**Calculated lattice parameter a and density of crystals of space group P6/mmm that contain tin**

For 6 crystals of space group P6/mmm that contain tin, lattice parameter a and density were computed at the PBEsol level using Quantum ESPRESSO and are summarized in the table. Mean atomic masses are derived from the formulae and do not result from the calculations.

| crystal | a (Å) | mean atomic mass (u) | density (g/cm³) |
|---|---|---|---|
| RhSn | 5.55 | 110.81 | 9.64 |
| PdSn | 5.62 | 112.56 | 9.29 |
| Si2Sn | 4.17 | 58.29 | 4.95 |
| CoSn | 5.21 | 88.82 | 9.02 |
| IrSn | 5.59 | 155.47 | 13.22 |
| PtSn | 5.64 | 156.90 | 12.66 |

The lattice parameter a ranges from 4.17 Å for Si2Sn to 5.64 Å for PtSn. A higher mean atomic mass is mostly accompanied by a larger lattice parameter a. For IrSn and PdSn the trend does not hold: IrSn has the higher mean atomic mass (155.47 u, 112.56 u for PdSn), and its lattice parameter a of 5.59 Å is smaller than the 5.62 Å of PdSn. The lattice parameter a increases steadily in the series CoSn 5.21 Å, RhSn 5.55 Å, IrSn 5.59 Å.